Calculations with PET-MAD-S 1.6 in UPET supply the lattice thermal conductivity at 300 K and mean nearest-neighbour distance of the 9 crystals that contain oxygen shown below. Unlike the other columns, the mean atomic mass requires no calculation, being fixed by the formula.

```
crystal	mean atomic mass (u)	lattice thermal conductivity at 300 K (W/(m K))	mean nearest-neighbour distance (Å)
BeO (wurtzite)	13	330.11	1.6429
MgO2 (Pa-3)	19	35.39	1.6874
MgZnO2 (P-6m2)	30	30.27	2.0027
TiSi3O8 (Cmmm)	22	25.46	1.7876
LiGeBO4 (I-4)	22	19.68	1.5866
ZnCdO2 (Pmn2_1)	52	9.04	2.0174
GeO2 (P3_121)	35	6.65	1.7432
V2O5 (Pmmn)	26	5.02	1.6871
SrMoO4 (I4_1/a)	41	3.63	1.9092
```

The highest lattice thermal conductivity at 300 K in the table belongs to BeO (330.11 W/(m K)). The lowest is that of SrMoO4 (3.63 W/(m K)). The mean atomic mass generally decreases as the lattice thermal conductivity at 300 K increases. Where the lattice thermal conductivity at 300 K is higher, the mean atomic mass is for the most part lower.

The tendency does not hold for MgZnO2 and LiGeBO4. With a lattice thermal conductivity at 300 K of 30.27 W/(m K), MgZnO2 lies above LiGeBO4 at 19.68 W/(m K), yet the mean atomic mass of MgZnO2 is higher, with 30 u against 22 u. An additional case of this kind is given by ZnCdO2 and V2O5, for which the higher lattice thermal conductivity at 300 K belongs to ZnCdO2 (9.04 W/(m K), compared with 5.02 W/(m K) for V2O5), whereas the mean atomic mass of ZnCdO2 is higher (52 u, compared with 26 u).